For 11 point defects in crystals that contain germanium, the distance to the site's neighbours and change in volume per atom were calculated with PBEsol in GPAW and are given in the table.

```
crystal   crystal structure                      defect  mean distance to neighbours (Å)  change in volume (%)
Ti2SiGe                Pmmm                      25% Sb                             2.87                 3.923
GeS                     R3m                      25% Sb                             2.76                 6.518
SiGe2Sn               P-4m2                    12.5% Sb                             2.72                 3.680
Si3Ge2Sn               P3m1                      25% Pb                             2.61                 0.708
SiGe3                   R3m  In-doped, cell of 28 atoms                             2.57                 1.483
Si3Ge13                P3m1                    2.56% As                             2.47                 0.358
Si5Ge2                   Cm                    12.5% As                             2.44                −0.311
Ge                 P6_3/mmc  Si-doped, cell of 36 atoms                             2.42                −0.386
SiGe               wurtzite   P-doped, cell of 36 atoms                             2.35                −0.831
SiGe7                  Amm2   B-doped, cell of 32 atoms                             2.14                −2.711
NbGeC2                 P3m1                    8.33% Ta                             2.06                 0.027
```

Distance to the site's neighbours ranges from 2.06 Å for NbGeC2 with 8.33% Ta to 2.87 Å for Ti2SiGe with 25% Sb. Where the distance to the site's neighbours is larger, the change in volume per atom is mostly larger too. Compare Si-doped Ge with NbGeC2 with 8.33% Ta: distance to the site's neighbours 2.42 Å against 2.06 Å, change in volume per atom −0.386 % against 0.027 %. The distance to the site's neighbours of Si-doped Ge is larger, yet its change in volume per atom is smaller.